**Crystals of space group Cm: density and volume per atom**

We calculated density and volume per atom for 20 crystals of space group Cm. The method was r2SCAN. The program was the unnamed code. The results are listed below. The mean atomic mass is derived from the formula, not from the calculations.

| crystal | mean atomic mass (u) | density (g/cm³) | volume per atom (Å³) |
|---|---|---|---|
| PtS2 | 86.4 | 7.1 | 20.33 |
| In3BAs4 | 81.9 | 5.6 | 24.32 |
| Al3BSb4 | 72.3 | 4.5 | 26.46 |
| Ga3BAs4 | 65.0 | 5.3 | 20.28 |
| InB3As4 | 55.9 | 5.5 | 16.92 |
| GaInN2 | 53.1 | 6.6 | 13.39 |
| ZnS | 48.7 | 4.1 | 19.60 |
| Ga4P3N | 48.2 | 4.5 | 17.75 |
| RbMgSbO3 | 46.6 | 3.5 | 22.18 |
| AlGa3P4 | 45.0 | 3.7 | 20.33 |
| GaN | 41.9 | 6.1 | 11.31 |
| MgZn7O8 | 38.1 | 5.4 | 11.80 |
| Zn7BeO8 | 37.2 | 5.6 | 11.07 |
| YAl7N8 | 24.4 | 3.6 | 11.28 |
| AlB3P4 | 22.9 | 2.8 | 13.75 |
| ScAl3N4 | 22.7 | 3.3 | 11.35 |
| AlN | 20.5 | 3.3 | 10.42 |
| MgO | 20.2 | 3.0 | 11.00 |
| B4AsN3 | 20.0 | 4.3 | 7.68 |
| C | 12.0 | 2.1 | 9.30 |

Crystals with a higher mean atomic mass mostly have a higher density as well. Compare Al3BSb4 with GaN. The mean atomic mass of Al3BSb4, 72.3 u, is higher than the 41.9 u of GaN. The density of Al3BSb4, 4.5 g/cm³, is lower than the 6.1 g/cm³ of GaN. This goes against the tendency.

Al3BSb4 is less dense than GaN despite heavier atoms. The reason is volume. Each atom of Al3BSb4 occupies 26.46 Å³, and each atom of GaN occupies 11.31 Å³. ZnS and Zn7BeO8 likewise break the pattern. The mean atomic mass is higher for ZnS (48.7 u) than for Zn7BeO8 (37.2 u). The density of ZnS (4.1 g/cm³) is still lower than that of Zn7BeO8 (5.6 g/cm³). Of the two, ZnS has heavier atoms. It is still the less dense crystal. Its atoms take up more room, at 19.60 Å³ per atom against 11.07 Å³ for Zn7BeO8. Density is mean atomic mass divided by volume per atom, so this explains the difference. The density ranges from 2.1 g/cm³ for C to 7.1 g/cm³ for PtS2. For the 3 crystals that contain indium, the density averages 5.9 g/cm³. For all others it averages 4.2 g/cm³.